### Calculated effective electron mass, density and mean nearest-neighbour distance for crystals of four elements

Here we have 6 crystals of four elements, and for each one the effective electron mass, density and mean nearest-neighbour distance were calculated with PBEsol, using VASP. These calculations don't tell us whether all of these crystals can actually be made, and some of them exist only on paper.

```
crystal            electron mass (mₑ)  density (g/cm³)  mean nearest-neighbour distance (Å)
Al3Ga3InSb7 (Cm)                0.034            5.019                               2.6642
YSc2AlN4 (I-4m2)                0.199            4.730                               2.1753
Mg2GeSn5O8 (Pm)                 0.356            5.881                               2.0722
BaSrSb4O12 (P2/m)               0.407            5.466                               2.0744
Ba3Ti2SnO9 (Amm2)               0.823            6.453                               2.1000
BaSr2Sc2S6 (I4mm)               1.004            3.532                               2.5858
```

Of all the crystals here, the density is highest for Ba3Ti2SnO9 (6.453 g/cm³) and lowest for BaSr2Sc2S6 (3.532 g/cm³). If you sort by density, the mean nearest-neighbour distances tend to drop as you go, so a higher density mostly goes with a smaller mean nearest-neighbour distance. The tendency does not hold for every pair. Al3Ga3InSb7 has the higher density (5.019 g/cm³ against 4.730 g/cm³ for YSc2AlN4), yet its mean nearest-neighbour distance of 2.6642 Å is larger than that of YSc2AlN4, at 2.1753 Å. Averaged over the 3 crystals that contain oxygen, the density is 5.933 g/cm³. For the remaining ones it is 4.427 g/cm³.